# Results for crystals of space group P4/nmm that contain germanium: formation energy, c-axis product of resistivity and mean free path, basal-plane Drude plasma energy and elastic constant C13

The following table contains the calculated formation energy, c-axis product of resistivity and mean free path, basal-plane Drude plasma energy and elastic constant C13 for 8 crystals of space group P4/nmm that contain germanium. All values were obtained with PBEsol in VASP.

```
crystal,formation energy (eV/atom),c-axis product of resistivity and mean free path (×10⁻¹⁶ Ω m²),basal-plane Drude plasma energy (eV),C13 (GPa)
MoSiGe,-0.412,42.337,2.14,92.4
NiIrGe,-0.186,9.083,3.46,202.7
NiPtGe,-0.420,35.873,3.64,167.9
NiRuGe,-0.138,15.698,3.65,182.8
HfTiGe,-0.454,26.562,4.17,79.7
TiVGe,-0.631,20.272,4.19,94.0
VSiGe,-0.361,16.231,4.83,84.2
TaSiGe,-0.380,17.044,5.90,120.5
```

The highest formation energy in the set belonged to NiRuGe, at −0.138 eV/atom, while TiVGe had the lowest formation energy, at −0.631 eV/atom. In most cases, a higher formation energy was accompanied by a smaller c-axis product of resistivity and mean free path.

The trend was broken by MoSiGe and TiVGe: although the formation energy was higher for MoSiGe (−0.412 eV/atom) than for TiVGe (−0.631 eV/atom), the c-axis product of resistivity and mean free path of MoSiGe was larger, at 42.337 ×10⁻¹⁶ Ω m² against 20.272 ×10⁻¹⁶ Ω m². Averaged over the 3 crystals that contain nickel, the formation energy was −0.248 eV/atom, whereas the average over the rest was −0.448 eV/atom.